### Computed minimum optical phonon frequency, Young's modulus and Poisson's ratio for crystals of space group Cm that contain nitrogen

We used UPET with PET-OMAD-S to calculate the minimum optical phonon frequency, Young's modulus and Poisson's ratio of 10 crystals of space group Cm that contain nitrogen. The table shows the values.

| crystal | min. optical phonon at Γ (cm⁻¹) | Young's modulus (GPa) | Poisson's ratio |
|---|---|---|---|
| Y2Sc3AlN6 | 76.75 | 297 | 0.22 |
| Y2ScInN4 | 111.97 | 246 | 0.25 |
| Nb3V3CN5 | 180.90 | 432 | 0.26 |
| MgZrAl4N6 | 195.53 | 218 | 0.29 |
| ScGa5N6 | 122.64 | 206 | 0.30 |
| In5AsP2N2 | 49.94 | 91 | 0.31 |
| YSc3Al2N6 | 122.67 | 156 | 0.32 |
| Sc3Al2GaN6 | 123.88 | 171 | 0.32 |
| Y2AlGa3N6 | 65.67 | 157 | 0.33 |
| YAlInN3 | 79.56 | 128 | 0.34 |

In general, a higher Young's modulus goes with a lower Poisson's ratio, with some exceptions. An exception is Y2AlGa3N6. Its Young's modulus is higher than that of In5AsP2N2 (157 GPa against 91 GPa), but its Poisson's ratio is higher: 0.33 against 0.31. The highest Poisson's ratio in the table is that of YAlInN3, 0.34. The lowest is that of Y2Sc3AlN6, 0.22.

Whether every crystal here can be made is not shown by calculations of this kind. Some of them exist only on paper.